### Calculated distance to the site's neighbours and change in volume per atom of silicon-doped crystals

Here we compare 12 silicon-doped crystals. For each, the table gives the distance to the site's neighbours and change in volume per atom. These were calculated with MACE-MPA-0+D3(BJ), using MACE.

```
crystal,crystal structure,defect,mean distance to neighbours (Å),change in volume (%)
In2O3,R-3c,"Si-doped, cell of 30 atoms",1.8646,-3.850
ZrHfO4,P-4m2,"Si-doped, cell of 24 atoms",1.7053,-2.493
AlGaCu2O4,P-3m1,"Si-doped, cell of 32 atoms",1.8245,-1.851
Mg3ZnGe2O8,R-3m,"Si-doped, cell of 28 atoms",1.6824,-1.768
ZnGeO3,Pnma,"Si-doped, cell of 40 atoms",1.8316,-1.427
ScAlN2,R-3m,"Si-doped, cell of 32 atoms",1.9994,-0.820
GaBP2,P3m1,"Si-doped, cell of 36 atoms",2.2086,-0.605
GeS2,P4_2/nmc,"Si-doped, cell of 24 atoms",2.1476,-0.559
GaAlSb2,P-4m2,"Si-doped, cell of 32 atoms",2.6096,-0.545
Ga3InTeSe3,P1,"Si-doped, cell of 32 atoms",2.4063,-0.379
GaN,zinc blende,"Si-doped, cell of 32 atoms",2.2231,4.038
Al2GaIn3N6,P3m1,"Si-doped, cell of 36 atoms",2.3803,4.298
```

The distance to the site's neighbours and the change in volume per atom tend to go together. A larger distance to the site's neighbours mostly comes with a larger change in volume per atom. One exception is Si-doped In2O3 against Si-doped Mg3ZnGe2O8. Si-doped In2O3 has the larger distance to the site's neighbours (1.8646 Å against 1.6824 Å). Yet its change in volume per atom is smaller: -3.850 % against -1.768 %.